**Values of maximum atomic spin moments obtained for crystals of space group P-6m2**

For 6 crystals of space group P-6m2, the maximum atomic spin moments were calculated with vdW-DF2 using SIESTA 5.4.2, and the results are given in the following table. The crystal structures had been relaxed with rev-vdW-DF2 before these calculations were made. The mean atomic mass was determined from the chemical formula and not from the calculations.

```
crystal  max. spin moment of an atom (μB)  mean atomic mass (u)
Mn2SeSO                             3.742                    47
Fe2SeSO                             3.130                    48
NbFeS4                              1.583                    46
ZrVSe4                              1.173                    76
VWSe4                               1.025                    92
VReSe4                              0.795                    92
```

Crystals with a larger maximum atomic spin moment tended to have a lower mean atomic mass. This tendency did not hold for Mn2SeSO and NbFeS4. Although Mn2SeSO had the larger maximum atomic spin moment (3.742 μB against 1.583 μB), its mean atomic mass of 47 u was higher than the 46 u of NbFeS4. Of the crystals in the table, Mn2SeSO had the largest maximum atomic spin moment, at 3.742 μB, and VReSe4 the smallest, at 0.795 μB.